For 9 sheets that contain silicon I calculated the ionisation energy and electron affinity with HSE06+D3, using VASP. The results are in the table.

| crystal | form | ionisation energy (eV) | electron affinity (eV) |
|---|---|---|---|
| Al2Si4O11 | 2 layers | 8.133 | 1.9 |
| SiS2 | turned 180°, S over a deeper S | 7.016 | 4.8 |
| YSiTe3 | 3 layers | 6.148 | 4.6 |
| ScSiTe3 | single layer | 5.829 | 4.5 |
| SiBiTe3 | single layer | 5.704 | 3.7 |
| SiTe2 | single layer | 5.605 | 3.4 |
| InSiTe3 | 3 layers | 5.585 | 4.4 |
| SiS | 4 layers | 5.370 | 4.5 |
| SiSbTe3 | 2 layers | 5.075 | 3.8 |

There is no clear tendency linking electron affinity and ionisation energy among these entries.